**Table of band gaps for crystals of space group R-3c that contain oxygen**

Here we collect calculated band gaps for 8 crystals of space group R-3c that contain oxygen. The calculations used LDA and were run in SIESTA. The crystal structures had been relaxed with r2SCAN before these calculations. Keep in mind that the mean atomic mass is taken from the formula and is not an outcome of the calculations.

| crystal | band gap (eV) | mean atomic mass (u) |
|---|---|---|
| NaPO3 | 3.4 | 20.39 |
| NiCO3 | 1.1 | 23.74 |
| V2O3 | 0.0 | 29.98 |
| YAlO3 | 5.0 | 32.78 |
| YScO3 | 3.7 | 36.37 |
| TaHO3 | 2.3 | 45.99 |
| In2O3 | 1.0 | 55.53 |
| TaAgO3 | 1.8 | 67.36 |

The band gap is largest for YAlO3 (5.0 eV) and smallest for V2O3 (0.0 eV). We see no clear trend connecting the mean atomic mass to the band gap here.